For each of 8 crystals of space group R-3m, we calculated the basal-plane phonon-limited resistivity at 300 K and density with r2SCAN, using the unnamed plane-wave code, and the results are collected in the table below.

```
crystal  basal-plane phonon-limited resistivity at 300 K (μΩ cm)  density (g/cm³)
IrRu                                                         6.5           17.574
Hf2InC                                                       9.2           11.434
AlAg                                                         6.5            6.817
YZrN2                                                       14.4            6.572
AlCu                                                         5.3            5.643
Sc2AsSe                                                     18.0            4.935
Sc2GeSe                                                     24.4            4.797
Sc2SeS                                                      38.0            4.387
```

At one end of the range is IrRu, whose density is highest in the table at 17.574 g/cm³, and at the other end is Sc2SeS, whose density is lowest, at 4.387 g/cm³. As a rule, though not without exceptions, the crystals whose basal-plane phonon-limited resistivity at 300 K is higher have a lower density. Hf2InC and AlCu are an example that does not fit. Although the basal-plane phonon-limited resistivity at 300 K of Hf2InC is higher (9.2 μΩ cm, versus 5.3 μΩ cm for AlCu), its density is higher (11.434 g/cm³, versus 5.643 g/cm³).